We calculated the band gap, electron affinity and ionisation energy of 12 single layers with HSEsol, running the unnamed code, and the values are set out in the table below. The calculations started from structures that had already been relaxed with PBEsol.

```
crystal    band gap (eV)  electron affinity (eV)  ionisation energy (eV)
AlBr3                5.3                     2.6                    7.84
PbSO3                4.9                     1.6                    6.58
PbSeO3               4.9                     1.9                    6.74
CrClO                3.3                     4.2                    7.49
IrBr3                3.2                     3.5                    6.68
Cr2BrClO2            3.1                     4.1                    7.20
CrBrO                2.9                     4.0                    6.93
Y2Sb4Te9             1.4                     4.1                    5.51
Sc2Sb4Te9            1.2                     4.1                    5.25
RuBr3                1.1                     5.3                    6.47
Bi2Sb4Te9            1.1                     4.2                    5.35
In2Sb4Te9            0.4                     4.8                    5.15
```

The electron affinity ranged from 1.6 eV for PbSO3 to 5.3 eV for RuBr3. Crystals with a larger electron affinity tended to have a smaller band gap. An exception was found in CrClO and CrBrO. Although the electron affinity was larger for CrClO (4.2 eV) than for CrBrO (4.0 eV), the band gap of CrClO was larger: 3.3 eV against 2.9 eV.